## Volume per atom and band gap in a set of crystals of space group Fm-3m

The table lists 10 crystals of space group Fm-3m with their volume per atom and band gap. All values were calculated with PBE in CP2K 2026.2.

<table>
<tr><th>crystal</th><th>volume per atom (Å³)</th><th>band gap (eV)</th></tr>
<tr><td>Rb2SeBr6</td><td>35.8</td><td>1.6</td></tr>
<tr><td>Cs2KScI6</td><td>49.6</td><td>2.3</td></tr>
<tr><td>NaLaZr2O6</td><td>14.2</td><td>2.8</td></tr>
<tr><td>CsTlCl3</td><td>36.7</td><td>1.0</td></tr>
<tr><td>AlW3</td><td>15.7</td><td>0.0</td></tr>
<tr><td>K2SiF6</td><td>15.7</td><td>7.2</td></tr>
<tr><td>Cs2HfI6</td><td>47.7</td><td>2.2</td></tr>
<tr><td>ZrTaF6</td><td>18.2</td><td>0.0</td></tr>
<tr><td>NaLaSn2O6</td><td>13.7</td><td>0.9</td></tr>
<tr><td>ScNbPb2O6</td><td>13.8</td><td>2.5</td></tr>
</table>

Of all the crystals here, Cs2KScI6 has the largest volume per atom: 49.6 Å³. At the other end sits NaLaSn2O6, with 13.7 Å³. There is no clear link between band gap and volume per atom in this table.